Listed below are 10 crystals of space group P-1 together with their formation energy and Debye temperature, as calculated with PET-OMAD-S using UPET. The mean atomic mass in the table is not a calculated result but follows directly from the chemical formula.

| crystal | mean atomic mass (u) | formation energy (eV/atom) | elastic Debye temperature (K) |
|---|---|---|---|
| ZrHfPb4 | 183.09 | −0.0140 | 148 |
| Tl2SnSe3 | 127.40 | −0.3404 | 94 |
| La3GeI5 | 124.87 | −1.3090 | 97 |
| La3SiI5 | 119.92 | −1.3017 | 99 |
| WSnTe2Se2 | 119.28 | −0.1311 | 159 |
| RhSb2Se8 | 88.93 | −0.1538 | 208 |
| Rh2SbSe8 | 87.21 | −0.2771 | 255 |
| TaNbRe2Si8 | 72.58 | −0.4870 | 553 |
| Si4GeC | 32.83 | 0.0966 | 585 |
| Sc3Al2InN6 | 32.31 | −1.3700 | 774 |

With 774 K, the Debye temperature of Sc3Al2InN6 is the highest in the table. That of Tl2SnSe3, 94 K, is the lowest. A crystal with a higher Debye temperature usually has a lower mean atomic mass, with some exceptions. The trend does not hold for ZrHfPb4 and La3GeI5. Although the Debye temperature of ZrHfPb4 is higher, at 148 K compared with 97 K, its mean atomic mass is higher: 183.09 u against 124.87 u.